# Films with (0001) faces: electron affinity, ionisation energy and minimum direct gap

This table holds electron affinity, ionisation energy and minimum direct gap of 7 films with (0001) faces. None of it is measured. I calculated everything with SCAN in VASP. The geometries come from an earlier PBEsol relaxation.

\begin{tabular}{lrrrrr}
\hline
crystal & crystal structure & film & electron affinity (eV) & ionisation energy (eV) & minimum direct gap (eV) \\
\hline
MgSnO3(0001) & R-3 & 18.8 Å & 3.0 & 6.5 & 3.6 \\
Li3Bi(0001) & P6\_3/mmc & 12.7 Å & 2.1 & 3.1 & 1.2 \\
Si3N4(0001) & P6\_3/m & 4.4 Å & 4.5 & 6.1 & 1.6 \\
SnO2(0001) & P3\_221 & 8.3 Å & 5.6 & 7.7 & 2.2 \\
Ge3N4(0001) & P6\_3/m & 6.2 Å & 5.0 & 6.5 & 1.5 \\
CaMg2Bi2(0001) & P-3m1 & 22.8 Å & 3.0 & 3.8 & 0.8 \\
AlCoO3(0001) & R-3 & 8.6 Å & 5.5 & 8.0 & 2.5 \\
\hline
\end{tabular}

Of all entries, SnO2(0001) has the largest electron affinity (5.6 eV) and Li3Bi(0001) the smallest (2.1 eV). The ionisation energy and the electron affinity tend to rise together in this table. MgSnO3(0001) and Si3N4(0001) go against this. MgSnO3(0001) has the higher ionisation energy (6.5 eV against 6.1 eV), yet its electron affinity is smaller: 3.0 eV against 4.5 eV.